Below are 9 crystals of space group P4/m that contain oxygen. The columns give their elastic constant C11, bulk modulus and lattice parameter c. These values come from PBEsol calculations in the unnamed plane-wave code.

```
crystal	C11 (GPa)	bulk modulus (GPa)	c (Å)
Li2NbBiO6	205.21	133	4.01
Li2WPbO6	189.78	131	3.96
Li2ZrWO6	215.49	142	3.94
Li2HfWO6	224.72	146	3.94
Li2TaNbO6	248.11	155	3.91
Li2WSnO6	227.46	150	3.89
Li2NbVO6	259.87	159	3.82
Li2TiWO6	251.50	158	3.81
Li2WSiO6	332.27	188	3.75
```

Rank the crystals by elastic constant C11. Rank them again by bulk modulus. The two rankings match without exception. Of all crystals here, Li2WSiO6 has the highest bulk modulus. Its value is 188 GPa. The lowest bulk modulus is that of Li2WPbO6, at 131 GPa. The series Li2TiWO6 158 GPa, Li2ZrWO6 142 GPa, Li2HfWO6 146 GPa replaces one element by the next in its group. The bulk modulus shows no steady direction.